TASK calculations in VASP 6.6.1 supply the band gap and median optical transition energy for the 11 crystals that contain oxygen of this table. The crystal structures were relaxed with HSE06 beforehand.

\begin{tabular}{lrrr}
\hline
crystal & structure & band gap (eV) & median optical transition energy (eV) \\
\hline
MgSiO3 & R-3 & 8.9 & 16.41 \\
Mg5ZnO6 & P-6m2 & 4.5 & 13.13 \\
Ca2GeO4 & I4/mmm & 5.0 & 11.54 \\
LaAlO3 & cubic perovskite & 4.9 & 10.77 \\
LaYAl2O6 & P4/mmm & 4.5 & 10.71 \\
BaO & NiAs type & 4.0 & 9.68 \\
Ba2TaBiO6 & C2/m & 3.5 & 8.28 \\
Mg5HgO6 & P-6m2 & 0.7 & 8.08 \\
PbTiO3 & P4mm & 2.9 & 7.74 \\
Ti2SnPbO6 & I4mm & 2.0 & 7.59 \\
TiSnO3 & P4mm & 1.8 & 7.38 \\
\hline
\end{tabular}

A higher median optical transition energy mostly goes with a larger band gap. Mg5HgO6 has a higher median optical transition energy than Ti2SnPbO6 (8.08 eV against 7.59 eV). Its band gap, at 0.7 eV, is nevertheless smaller than the 2.0 eV of Ti2SnPbO6.

Of the crystals listed, MgSiO3 has the largest band gap, at 8.9 eV, and Mg5HgO6 the smallest, at 0.7 eV. The 3 crystals that contain titanium have a mean band gap of 2.2 eV. The others average 4.5 eV.